# Table of substitution energy, maximum gap near the Fermi level and change in volume per atom for sulfur-doped crystals

This table collects calculated values of substitution energy, maximum gap near the Fermi level and change in volume per atom for 12 sulfur-doped crystals. The calculations used PBEsol as implemented in the unnamed code.

```
crystal        crystal structure                     defect  substitution energy (eV)  max. gap near the Fermi level (eV)  change in volume (%)
BaCd2P2                    P-3m1  S-doped, cell of 30 atoms                     -0.41                                 0.6                   0.5
Zn3Ga2Se6                     R3  S-doped, cell of 33 atoms                     -0.30                                 1.2                  -1.0
Cs3Rb3IBr2Cl3               Cmm2  S-doped, cell of 36 atoms                      3.08                                 3.3                  -0.7
LaVO4                     P2_1/c  S-doped, cell of 24 atoms                      3.37                                 2.7                   3.7
MgCu2SiSe4                Pmn2_1  S-doped, cell of 32 atoms                     -0.44                                 0.9                  -1.1
Sr3Ti2O7                  I4/mmm  S-doped, cell of 48 atoms                      3.99                                 1.5                   2.6
MgSiO3                      Pnma  S-doped, cell of 40 atoms                      6.15                                 4.1                   4.4
K3I2Cl                     P-3m1  S-doped, cell of 24 atoms                      2.78                                 3.4                  -2.2
Ca2SiO4                   I4/mmm  S-doped, cell of 35 atoms                      6.18                                 3.7                   6.0
MgSe                   rock salt  S-doped, cell of 54 atoms                     -0.38                                 1.8                  -0.5
Ca2Ga2O5                    Ima2  S-doped, cell of 36 atoms                      3.83                                 1.9                   4.5
GdTaO4                      C2/c  S-doped, cell of 24 atoms                      4.12                                 2.9                   4.7
```

Of all crystals in the table, S-doped MgSiO3 has the largest maximum gap near the Fermi level, at 4.1 eV. The smallest maximum gap near the Fermi level belongs to S-doped BaCd2P2, at 0.6 eV. The maximum gap near the Fermi level broadly follows the substitution energy. One exception is S-doped Sr3Ti2O7. Its substitution energy of 3.99 eV exceeds the 2.78 eV of S-doped K3I2Cl, but its maximum gap near the Fermi level (1.5 eV) is smaller than that of S-doped K3I2Cl (3.4 eV). The comparison of S-doped Ca2Ga2O5 and S-doped Cs3Rb3IBr2Cl3 likewise runs against the tendency. S-doped Ca2Ga2O5 has a substitution energy of 3.83 eV, which is higher than the 3.08 eV of S-doped Cs3Rb3IBr2Cl3. Its maximum gap near the Fermi level of 1.9 eV is nevertheless smaller than the 3.3 eV of S-doped Cs3Rb3IBr2Cl3. All defects considered here carry no charge. Their energies are given for exchange of atoms with the pure elements.